### A table of mean nearest-neighbour distance, density and formation energy for crystals of space group P2/m

Below you will find 6 crystals of space group P2/m, together with their mean nearest-neighbour distance, density and formation energy. These numbers were calculated using the unnamed plane-wave code and HSE06.

```
crystal    mean nearest-neighbour distance (Å)  density (g/cm³)  formation energy (eV/atom)
Ta2Pd5Ir5                                 2.71            17.44                     −0.3293
AlGaCu2O4                                 1.88             5.70                     −1.8028
NbMoAs4                                   2.56             7.87                     −0.4906
TaMoAs4                                   2.55             9.29                     −0.4527
CaCuAuSn2                                 2.76             7.73                     −0.4160
TaNb2In                                   2.78            10.37                      0.1732
```

The largest mean nearest-neighbour distance in this table is that of TaNb2In, 2.78 Å, while the smallest is that of AlGaCu2O4, 1.88 Å. There is a tendency here: the larger the mean nearest-neighbour distance, the higher the formation energy. It does not hold for every pair. Compared with TaMoAs4, NbMoAs4 has the larger mean nearest-neighbour distance (2.56 Å against 2.55 Å), yet its formation energy of −0.4906 eV/atom is lower than the −0.4527 eV/atom of TaMoAs4.